For 15 crystals that contain lanthanum the calculated maximum zone-centre phonon frequency without LO shift, volume per atom and minimum optical phonon frequency are given below. The calculations used MACE-MPA-0 and were run in MACE 0.3.16. The mean atomic mass is not a calculated result. It follows directly from the formula.

\begin{tabular}{lrrrr}
\hline
crystal & max. phonon at Γ, no LO shift (cm⁻¹) & mean atomic mass (u) & volume per atom (Å³) & min. optical phonon at Γ (cm⁻¹) \\
\hline
RbSrLaMoO6 (F-43m) & 792 & 50.4 & 16.01 & -162.98 \\
LaWO4 (Cmmm) & 781 & 64.5 & 15.04 & 36.92 \\
LaScO3 (I4/mcm) & 712 & 46.4 & 13.39 & -163.60 \\
La2YAlO6 (Amm2) & 698 & 49.0 & 14.51 & 87.85 \\
La2SiPbO6 (I4/m) & 687 & 60.9 & 13.74 & -160.06 \\
LaYAl2O6 (P3m1) & 675 & 37.8 & 12.02 & -120.70 \\
LaYGa2O6 (R32) & 672 & 46.3 & 11.78 & -111.41 \\
CaLaTiFeO6 (F-43m) & 663 & 37.9 & 11.90 & -212.33 \\
BaLa2ZrO6 (P2\_1/c) & 622 & 60.2 & 17.45 & -53.12 \\
LaTiFePbO6 (F-43m) & 574 & 54.6 & 12.49 & -188.52 \\
KLaNb2O6 (P4/mmm) & 559 & 46.0 & 13.49 & -51.53 \\
LaAuO3 (R-3c) & 459 & 76.8 & 14.09 & -175.42 \\
La2Al8Fe (P4/mmm) & 350 & 50.0 & 19.74 & 89.46 \\
LaPd3 (Cu3Au type) & 128 & 114.5 & 19.20 & 78.44 \\
RbLaBi (I4/mmm) & 102 & 144.5 & 42.85 & 45.60 \\
\hline
\end{tabular}

The largest volume per atom in the table belongs to RbLaBi (42.85 Å³), the smallest to LaYGa2O6 (11.78 Å³). There is a tendency for mean atomic mass and volume per atom to go up together, with some exceptions. For LaAuO3 and La2Al8Fe the order is different: LaAuO3 has the higher mean atomic mass (76.8 u versus 50.0 u), while its volume per atom (14.09 Å³) is smaller than that of La2Al8Fe (19.74 Å³). La2SiPbO6 likewise does not follow the pattern when set beside RbSrLaMoO6. With 60.9 u against 50.4 u, its mean atomic mass is higher, while its volume per atom is smaller: 13.74 Å³ for La2SiPbO6 and 16.01 Å³ for RbSrLaMoO6.

When the table shows a phonon frequency below zero, it should be read as imaginary. That points to a structure that is not stable as it stands in this form.